**Refractive index at 193 nm, refractive index at 589 nm and extinction coefficient at 193 nm of crystals of three elements**

I ran r2SCAN+rVV10 (shifted to the HSE06 gap) calculations in VASP for 9 crystals of three elements and collected their refractive index at 193 nm, refractive index at 589 nm and extinction coefficient at 193 nm in the table below.

| crystal | structure | refractive index at 193 nm | refractive index at 589 nm | extinction coefficient at 193 nm |
|---|---|---|---|---|
| Sc2Ge2O5 | P-3m1 | 2.51 | 2.67 | 2.00 |
| SiPb5O8 | P-1 | 2.04 | 2.46 | 1.48 |
| PdGeS3 | C2/m | 2.36 | 2.96 | 1.37 |
| GeSnO3 | R-3 | 1.87 | 2.09 | 0.83 |
| Ge3SnO6 | R3 | 2.00 | 2.06 | 0.88 |
| BiFeO3 | P4mm | 2.60 | 2.49 | 1.42 |
| PdGeTe3 | C2/m | 1.75 | 4.49 | 2.06 |
| GeSn3O6 | R3 | 1.83 | 2.12 | 0.82 |
| LaFeO3 | P4mm | 2.30 | 2.34 | 1.85 |

PdGeTe3 has the highest refractive index at 589 nm in the table, at 4.49, and Ge3SnO6 the lowest refractive index at 589 nm, at 2.06. In general, a higher refractive index at 589 nm goes with a higher extinction coefficient at 193 nm in this set, with some exceptions. I find that PdGeS3 and LaFeO3 break the tendency. PdGeS3 has the higher refractive index at 589 nm (2.96 to 2.34), while its extinction coefficient at 193 nm, 1.37, is lower than that of LaFeO3, 1.85.